This table collects calculated degree of spin polarisation near the Fermi level and net spin moment per atom for 16 crystals of space group Cmmm, obtained with WC in FLEUR MaX-R8.1. The crystal structures had been relaxed with PBEsol before these calculations.

```
crystal	degree of spin polarisation (%)	net moment per atom (μB)
Fe3Co	1.18	2.168
MnCo2Pt5	1.25	1.025
Fe3Ni	3.84	1.879
MnPd5	14.82	0.785
CoW5	18.17	0.272
Mn2AlB2	20.70	0.135
MnPt5	23.09	0.735
Fe2Ni2Pt3Rh	26.63	1.173
MnCo2Ni5	33.86	1.125
Fe2CoNi2Pt3	38.25	1.265
MnFePdPt	38.48	1.780
CoCu3	47.50	0.323
MnCo2Pd5	55.27	1.134
FeCo	60.05	2.148
NbVO4	82.75	0.306
TaVO4	88.35	0.325
```

The degree of spin polarisation near the Fermi level does not follow the net spin moment per atom in any clear way for these crystals. Fe3Co has the largest net spin moment per atom in the table, 2.168 μB, and Mn2AlB2 has the smallest, 0.135 μB.